### Mean nearest-neighbour distance and density of states near the Fermi level of films that contain gallium

The table below lists the mean nearest-neighbour distance and density of states near the Fermi level of 17 films that contain gallium, all calculated with PBEsol in VASP.

```
crystal              crystal structure                     film  mean nearest-neighbour distance (Å)  DOS within 0.2 eV of the Fermi level (states/eV per atom)
Ti3Al2Ga(100)                        –   8 Å, Al at the surface                               2.7476                                                      1.226
Ti3AlGaSn(100)                       –   8 Å, Sn at the surface                               2.7500                                                      0.990
GaNi2Bi(010)                    Pmc2_1                    6.0 Å                               2.4168                                                      0.642
Sr5Al3Ga5Sn2(11-20)                  –  11 Å, Sn at the surface                               2.8101                                                      0.634
Zn2GaNi4Si(110)                      –   8 Å, Si at the surface                               2.4128                                                      0.616
La2MnAl3Ga3(111)                     –  10 Å, Al at the surface                               2.6160                                                      0.602
VGaSb(0001)                     P3_112                    4.6 Å                               2.5138                                                      0.566
GaPt2Sb(100)                    Pmn2_1                    5.7 Å                               2.5230                                                      0.564
ZnGaNi2(110)                         –   8 Å, Ga at the surface                               2.4195                                                      0.538
Ti2Ga3Ge3(100)                       –   8 Å, Ge at the surface                               2.6480                                                      0.473
GaInPt(110)               half-Heusler                   10.9 Å                               2.6269                                                      0.457
Al16Ga2In3(100)                      –  14 Å, Ga at the surface                               2.7885                                                      0.421
Ga2InSb2As(100)                  I-4m2                   11.0 Å                               2.8093                                                      0.389
Ga2In3N5(110)                        –   8 Å, Ga at the surface                               2.1536                                                      0.274
Ga2CuSiN4(11-20)                 P-6m2                    8.0 Å                               1.8296                                                      0.224
GaIn2Te2Se(11-20)                 P3m1                    6.3 Å                               2.7694                                                      0.181
Al2Ga3N5(110)                        –   8 Å, Al at the surface                               1.9897                                                      0.057
```

If the crystals are sorted by density of states near the Fermi level, their mean nearest-neighbour distance shows no clear pattern. Among the entries, 3 crystals contain titanium. Their density of states near the Fermi level averages 0.896 states/eV per atom, while the others average 0.440 states/eV per atom. The density of states near the Fermi level ranges from 0.057 states/eV per atom for Al2Ga3N5(110) to 1.226 states/eV per atom for Ti3Al2Ga(100).